### Films with (001) faces: calculated ionisation energy and mean nearest-neighbour distance

Listed are 20 films with (001) faces with their ionisation energy and mean nearest-neighbour distance, as calculated by PBE in GPAW.

```
crystal,crystal structure,film,ionisation energy (eV),mean nearest-neighbour distance (Å)
MgC2(001),I4/mmm,11.3 Å,6.8,1.572
AlPO4(001),P2_1,4.5 Å,8.2,1.585
SiO2(001),rutile,6.7 Å,6.9,1.726
GeO2(001),P4_2/mnm,5.8 Å,8.1,1.827
HfGeO4(001),I4_1/a,5.3 Å,7.4,1.857
ZrGeO4(001),I4_1/a,8.0 Å,7.5,1.858
TiO2(001),C2/m,6.3 Å,6.9,1.870
NbNO(001),P2_1/c,10.3 Å,6.8,1.939
Nb3N5(001),Cmcm,10.3 Å,4.7,1.941
ZnSnO3(001),C2/m,12.0 Å,7.7,1.969
SnO2(001),rutile,8.1 Å,6.5,2.022
ScN(001),rock salt,4.5 Å,3.3,2.132
SrO(001),rock salt,15.6 Å,3.6,2.547
Bi2Se3(001),Pnma,17.1 Å,5.3,2.779
AgCl(001),rock salt,16.8 Å,5.5,2.788
AgBr(001),rock salt,14.6 Å,5.4,2.888
CaSe(001),rock salt,11.9 Å,4.8,2.946
SrI2(001),Pnma,4.3 Å,6.4,3.192
CsI3(001),Pnma,10.5 Å,6.0,3.195
Cs2KI3(001),–,"11 Å, Cs at the surface",5.0,3.598
```

A larger mean nearest-neighbour distance mostly goes with a lower ionisation energy. One departure from this is found for SrI2(001) compared with Nb3N5(001). The mean nearest-neighbour distance is larger for SrI2(001) (3.192 Å against 1.941 Å), but the ionisation energy is higher (6.4 eV against 4.7 eV).